## Calculated band gap, density, effective electron mass and mean nearest-neighbour distance of crystals that contain barium

The table lists the band gap, density, effective electron mass and mean nearest-neighbour distance of 8 crystals that contain barium, calculated with PBEsol in VASP.

| crystal | structure | band gap (eV) | density (g/cm³) | electron mass (mₑ) | mean nearest-neighbour distance (Å) |
|---|---|---|---|---|---|
| KBaTiNbO6 | F-43m | 1.62 | 5.45 | 0.5 | 2.1497 |
| BaZrGa2O6 | P4/mmm | 1.56 | 6.85 | 0.6 | 2.0549 |
| Ba3ZrHfO7 | I4mm | 3.21 | 6.97 | 0.5 | 2.2488 |
| BaHfS3 | Pnma | 1.10 | 5.75 | 0.3 | 2.6250 |
| BaGaBCl2O3 | P6_3/m | 4.29 | 4.27 | 0.5 | 1.9091 |
| BaSrHf2O6 | R3m | 3.62 | 8.04 | 0.5 | 2.2299 |
| BaSrZrTiO6 | I-4 | 2.47 | 5.77 | 0.7 | 2.1341 |
| BaBr2 | Pnma | 4.10 | 5.02 | 0.7 | 3.2375 |

With 3.2375 Å, the mean nearest-neighbour distance of BaBr2 is the largest in the table. The mean nearest-neighbour distance of BaGaBCl2O3, 1.9091 Å, is the smallest. Comparing the effective electron mass with the mean nearest-neighbour distance, no clear pattern appears in these data. As is usual for PBEsol, these band gaps are likely smaller than measured ones.